Computed values of minimum optical phonon frequency, maximum zone-centre phonon frequency without LO shift and transverse speed of sound for crystals that contain molybdenum

We start with 14 crystals that contain molybdenum. Their minimum optical phonon frequency, maximum zone-centre phonon frequency without LO shift and transverse speed of sound were calculated with PET-OMat-S in UPET 0.3.1, and the table shows the results.

```
crystal	structure	min. optical phonon at Γ (cm⁻¹)	max. phonon at Γ, no LO shift (cm⁻¹)	transverse speed of sound (km/s)
TiCu2Mo	Pmmm	110	257	2.556
NbW2Mo	Pmmm	145	269	2.703
Co9Mo	P-6m2	47	269	2.975
TiMn2Mo	Heusler	217	274	3.538
V3Mo5	Im-3m	179	287	2.845
ZrFe3Mo3Ge6	Cmm2	85	314	3.226
Ti3Al2Mo	P-3m1	113	354	3.161
VMoSi2Ge2	F222	125	393	4.025
W2MoSi4Ge2	Fmm2	117	398	3.917
Ti2NbMoSi4	Pmm2	95	419	3.111
Zr2MoN3	P-3m1	135	520	3.355
HfMoN2	Imm2	104	575	3.691
Ti3MoN2	Imm2	159	633	3.598
TiMoC	P3m1	192	683	3.591
```

The transverse speed of sound follows the maximum zone-centre phonon frequency without LO shift fairly well here. In most pairs of crystals, the one with the higher maximum zone-centre phonon frequency without LO shift also has the higher transverse speed of sound. Look at Ti2NbMoSi4 and TiMn2Mo to see that the rule is not strict: Ti2NbMoSi4 has a higher maximum zone-centre phonon frequency without LO shift (419 cm⁻¹ against 274 cm⁻¹), but a lower transverse speed of sound (3.111 km/s against 3.538 km/s). We see a further exception when TiMoC is compared with VMoSi2Ge2. Here TiMoC has the higher maximum zone-centre phonon frequency without LO shift, 683 cm⁻¹ against 393 cm⁻¹ for VMoSi2Ge2. Its transverse speed of sound, however, is lower: 3.591 km/s for TiMoC and 4.025 km/s for VMoSi2Ge2. Of all the crystals in the table, TiMoC has the highest maximum zone-centre phonon frequency without LO shift, at 683 cm⁻¹, and TiCu2Mo the lowest maximum zone-centre phonon frequency without LO shift, at 257 cm⁻¹. Averaged over the 3 crystals that contain nitrogen, the maximum zone-centre phonon frequency without LO shift is 576 cm⁻¹. For the remaining crystals the average is 356 cm⁻¹. A similar maximum zone-centre phonon frequency without LO shift does not guarantee a similar transverse speed of sound. NbW2Mo has 269 cm⁻¹ and TiMn2Mo has 274 cm⁻¹, yet their transverse speed of sound values are 2.703 km/s and 3.538 km/s.